## Minimum direct gaps of crystals of space group R3m

The following table covers 7 crystals of space group R3m and gives their minimum direct gaps as calculated with GLLB-SC in GPAW 26.7.0. Before these runs, PBEsol relaxes each crystal structure. Unlike the other columns, the mean atomic mass follows from the formula rather than from the calculations.

\begin{tabular}{lrr}
\hline
crystal & minimum direct gap (eV) & mean atomic mass (u) \\
\hline
HgZnTe2 & 0.4 & 130 \\
Zn3CdSe3S & 2.2 & 72 \\
SrHfO3 & 7.1 & 63 \\
GaInN2 & 0.9 & 53 \\
SrZrO3 & 6.9 & 45 \\
Ti4TeS7 & 0.4 & 45 \\
SrTiO3 & 4.4 & 37 \\
\hline
\end{tabular}

Replacing one element by the next in its group raises the minimum direct gap each time: SrTiO3 4.4 eV, SrZrO3 6.9 eV, SrHfO3 7.1 eV. These results do not tie the minimum direct gap to the mean atomic mass in any consistent way.